**Crystals that contain zinc, calculated mean nearest-neighbour distance and density of states near the Fermi level**

The table below lists the mean nearest-neighbour distance and density of states near the Fermi level of 8 crystals that contain zinc, all calculated with PBEsol in GPAW.

```
crystal            mean nearest-neighbour distance (Å)  DOS within 0.2 eV of the Fermi level (states/eV per atom)
Zn3Pt3Sn2 (P-6m2)                               2.6823                                                       0.34
ZnHg3 (I4/mmm)                                  3.0828                                                       0.31
ZnSi2GeN4 (I-4)                                 1.8602                                                       0.11
YZn5 (P6/mmm)                                   2.6271                                                       0.32
ScZnAu6 (P4/mmm)                                2.8823                                                       0.45
Zn5AlAgSn (R3m)                                 2.5982                                                       0.31
NbZnAu6 (P4/mmm)                                2.7901                                                       0.50
Zn2SeS (P4/nmm)                                 2.4951                                                       0.24
```

- Density of states near the Fermi level runs from 0.11 states/eV per atom for ZnSi2GeN4 up to 0.50 states/eV per atom for NbZnAu6.
- Taken across the table, the crystals with the larger mean nearest-neighbour distance mostly show the higher density of states near the Fermi level too.
- Compare ZnHg3 and Zn3Pt3Sn2. Although ZnHg3 has the larger mean nearest-neighbour distance (3.0828 Å, with 2.6823 Å for Zn3Pt3Sn2), its density of states near the Fermi level is lower, at 0.31 states/eV per atom against 0.34 states/eV per atom.